For 8 crystals of space group P6_3/mmc that contain palladium, the density and formation energy were calculated with PET-OMat-S using UPET, and the results are given in the following table.

| crystal | density (g/cm³) | formation energy (eV/atom) |
|---|---|---|
| SrPdAs | 6.1 | -0.96 |
| NdAl3NiPd | 6.2 | -0.71 |
| PdGe | 7.2 | -0.14 |
| PdSb | 7.5 | -0.19 |
| NiPdSi | 8.4 | -0.50 |
| Co2Pd | 9.7 | 0.20 |
| CoPd3 | 10.9 | 0.04 |
| PdPt2 | 17.4 | 0.11 |

No crystal in the table exceeded Co2Pd in formation energy (0.20 eV/atom), and none fell below SrPdAs (-0.96 eV/atom). A higher formation energy was usually found in the crystals whose density was higher. One exception was NiPdSi, whose density of 8.4 g/cm³ was higher than the 7.2 g/cm³ of PdGe, while its formation energy, -0.50 eV/atom, was lower than that of PdGe, -0.14 eV/atom.